Here we look at 8 point defects in crystals that contain caesium. For each one, the defect formation energy and gap between filled and empty levels were calculated with PBE, using the unnamed code.

| crystal | crystal structure | defect | defect formation energy (eV) | gap between filled and empty levels (eV) |
|---|---|---|---|---|
| Cs4PtIrF12 | P-3m1 | H interstitial, cell of 37 atoms | 0.03 | 0.0 |
| Cs2HgPdI6 | I4/mmm | Hg vacancy, cell of 39 atoms | 1.39 | 0.3 |
| CsCu2I3 | Cmcm | I vacancy (4-fold site), cell of 23 atoms | 2.19 | 0.0 |
| CsAgO | I4/mmm | H interstitial, cell of 37 atoms | 0.75 | 0.0 |
| Cs2SnI6 | Fm-3m | Cs interstitial, cell of 37 atoms | -1.81 | 0.0 |
| Cs3TeF | Pm-3m | Te vacancy, cell of 34 atoms | 3.82 | 0.5 |
| CsCu2Br3 | Cmcm | Cu-on-Br antisite (4-fold site), cell of 24 atoms | 2.63 | 1.9 |
| CsKPdBr4 | Pmmm | Br vacancy, cell of 27 atoms | 1.98 | 0.4 |

In most cases, a crystal whose defect formation energy is higher also has a larger gap between filled and empty levels. Not every pair follows this. The gap between filled and empty levels of the I vacancy in CsCu2I3 (0.0 eV) is smaller than that of the Hg vacancy in Cs2HgPdI6 (0.3 eV), even though the I vacancy in CsCu2I3 has a higher defect formation energy, 2.19 eV against 1.39 eV.